The following table holds the basal-plane Drude plasma energy, c-axis product of resistivity and mean free path and minimum optical phonon frequency of 12 crystals of space group P4mm that contain copper. Each value was obtained from a PBEsol calculation in VASP.

```
crystal   basal-plane Drude plasma energy (eV)  c-axis product of resistivity and mean free path (×10⁻¹⁶ Ω m²)  min. optical phonon at Γ (cm⁻¹)
TaAl3Cu2                                   6.0                                                            12.6                             60.6
TiCu2Mo                                    3.6                                                            17.3                            132.1
Ti2CoCu                                    3.3                                                            10.2                            169.4
NiCu2Ag                                    5.9                                                             9.5                            114.9
Nb2CuRu                                    4.5                                                            14.6                            147.9
TiAlCu2                                    4.4                                                             8.8                            179.4
NiCuIrRu                                   5.6                                                            15.2                            135.5
CuPtIrRu                                   6.3                                                            11.9                            100.1
NbAlCoCu                                   5.3                                                            27.5                            151.7
NiCu2Ir                                    5.6                                                            14.1                            115.2
TiAlNiCu                                   5.4                                                            16.2                            148.7
CoNiCu2                                    6.0                                                            10.9                            140.5
```

The minimum optical phonon frequency is highest for TiAlCu2 (179.4 cm⁻¹). It is lowest for TaAl3Cu2 (60.6 cm⁻¹). Where the basal-plane Drude plasma energy is higher, the minimum optical phonon frequency is usually lower. TiAlNiCu and TiCu2Mo form an exception. The basal-plane Drude plasma energy of TiAlNiCu (5.4 eV) is higher than that of TiCu2Mo (3.6 eV). Even so, the minimum optical phonon frequency of TiAlNiCu (148.7 cm⁻¹) is higher than that of TiCu2Mo (132.1 cm⁻¹). A further exception appears when CoNiCu2 is compared with NiCu2Ir. Here CoNiCu2 shows the higher basal-plane Drude plasma energy (6.0 eV against 5.6 eV). Yet its minimum optical phonon frequency of 140.5 cm⁻¹ is higher than the 115.2 cm⁻¹ found for NiCu2Ir. A calculation of this kind does not prove that a crystal can be made. Some of the crystals here exist only on paper.